Logged here are 8 crystals that contain platinum with their entropy at 298 K, density and Poisson's ratio, computed at the PET-OMAD-S level using UPET 0.3.1. No calculation was needed for the mean atomic mass, which is fixed by the formula.

| crystal | entropy at 298 K (J/(K·mol of atoms)) | density (g/cm³) | mean atomic mass (u) | Poisson's ratio |
|---|---|---|---|---|
| Pt3Ir (Cu3Au type) | 38.4 | 21.862 | 194.4 | 0.35 |
| ZrPt3 (Cu3Au type) | 38.0 | 17.622 | 169.1 | 0.29 |
| PtRh3 (Cu3Au type) | 31.9 | 15.117 | 126.0 | 0.27 |
| VPt (Pmma) | 31.2 | 14.844 | 123.0 | 0.29 |
| Ga3Pt2 (P-3m1) | 40.0 | 12.234 | 119.9 | 0.36 |
| ScPt (CsCl type) | 42.7 | 11.520 | 120.0 | 0.36 |
| PdPtAs4 (P2_1/c) | 30.7 | 9.278 | 100.2 | 0.28 |
| Li2InPt (F-43m) | 32.1 | 8.624 | 80.9 | 0.38 |

Taken across the table, the crystals with the higher entropy at 298 K mostly show the higher Poisson's ratio too. It does not hold for Pt3Ir against Li2InPt: entropy at 298 K 38.4 J/(K·mol of atoms) against 32.1 J/(K·mol of atoms), but Poisson's ratio 0.35 against 0.38, so the Poisson's ratio of Pt3Ir is lower. Nearly matching entropy at 298 K values, 31.9 J/(K·mol of atoms) for PtRh3 and 32.1 J/(K·mol of atoms) for Li2InPt, sit alongside a clear difference in Poisson's ratio, 0.27 against 0.38.